Table: Debye temperature, lattice parameter a and elastic constant C44 of crystals of space group P3m1 that contain nitrogen

For 11 crystals of space group P3m1 that contain nitrogen, the table lists Debye temperature, lattice parameter a and elastic constant C44. These are calculated values, obtained with PBEsol in VASP 6.6.1.

```
crystal,elastic Debye temperature (K),a (Å),C44 (GPa)
ZrWN,453.6,3.1341,111.12
TiMoN,616.7,2.9936,103.67
AlGa2PN2,518.8,3.3580,57.42
ScGaInN3,589.0,3.1675,96.02
HfNbMo2N4,575.5,2.9589,113.15
LaAlInN3,357.0,3.3232,46.43
AlGaIn2N4,486.1,3.3345,58.46
HfNbW2N4,475.2,2.9510,83.83
YScGaN3,545.5,3.2328,79.17
InBPN,532.8,3.3396,48.85
Al2PN,606.4,3.4604,48.84
```

Broadly, the higher the elastic constant C44, the smaller the lattice parameter a, though the rule is not strict. ZrWN goes against this: its elastic constant C44 is higher than that of HfNbW2N4 (111.12 GPa against 83.83 GPa), yet its lattice parameter a is larger (3.1341 Å against 2.9510 Å). AlGa2PN2 is another exception: its elastic constant C44 is higher than that of LaAlInN3 (57.42 GPa against 46.43 GPa), yet its lattice parameter a is larger (3.3580 Å against 3.3232 Å). The lattice parameter a ranges from 2.9510 Å for HfNbW2N4 up to 3.4604 Å for Al2PN.